Crystals of space group P6_3mc: lattice parameter a and density

We calculated the lattice parameter a and density of 7 crystals of space group P6_3mc with r2SCAN. The calculations used the unnamed code. The table gives the results.

<table>
<tr><th>crystal</th><th>a (Å)</th><th>density (g/cm³)</th></tr>
<tr><td>SiC</td><td>3.08</td><td>3.222</td></tr>
<tr><td>ZnSe</td><td>4.00</td><td>5.272</td></tr>
<tr><td>ZnO</td><td>3.22</td><td>5.727</td></tr>
<tr><td>SiSn</td><td>4.25</td><td>4.480</td></tr>
<tr><td>ZnS</td><td>3.81</td><td>4.133</td></tr>
<tr><td>SiGe</td><td>3.91</td><td>3.927</td></tr>
<tr><td>GeC</td><td>3.22</td><td>5.904</td></tr>
</table>

GeC has the highest density, 5.904 g/cm³. SiC has the lowest density, 3.222 g/cm³. Here, knowing the density says little about the lattice parameter a.

On average, the density is 3.876 g/cm³ for the 3 crystals that contain silicon. For the rest, it is 5.259 g/cm³. In the series ZnO 5.727 g/cm³, ZnS 4.133 g/cm³, ZnSe 5.272 g/cm³, one element moves down its group. The density does not change in one direction.